**Comparison of maximum atomic spin moment and gap between filled and empty levels across point defects in crystals that contain oxygen**

Listed below are 11 point defects in crystals that contain oxygen with their maximum atomic spin moment and gap between filled and empty levels. All values were computed with HISS using the unnamed code. All structures had been relaxed with r2SCAN before these calculations.

```
crystal  crystal structure                            defect  max. spin moment of an atom (μB)  gap between filled and empty levels (eV)
NiMoO4                P2/c        Cr-doped, cell of 24 atoms                               2.6                                       0.0
SrTiO3              I4/mcm        As-doped, cell of 40 atoms                               0.5                                       0.0
ZnGeO3                Pnma        In-doped, cell of 40 atoms                               0.2                                       0.0
Sr3V2O8               R-3m        Na-doped, cell of 26 atoms                               0.3                                       0.1
ScNbO4                P2/c        Sn-doped, cell of 48 atoms                               0.4                                       0.2
Ti3PbO7             P2_1/m        In-doped, cell of 44 atoms                               0.3                                       0.4
TiO2                rutile                          12.5% Br                               0.3                                       1.7
ZnMoO4                   –  B-doped, sheet, cell of 36 atoms                               0.5                                       2.1
BeO               wurtzite         H-doped, cell of 72 atoms                               0.1                                       2.7
GeO2                  Pbcn         B-doped, cell of 24 atoms                               0.7                                       2.9
SrO2                  Cmcm        La-doped, cell of 36 atoms                               0.5                                       4.1
```

Sorting by maximum atomic spin moment gives no consistent order in gap between filled and empty levels.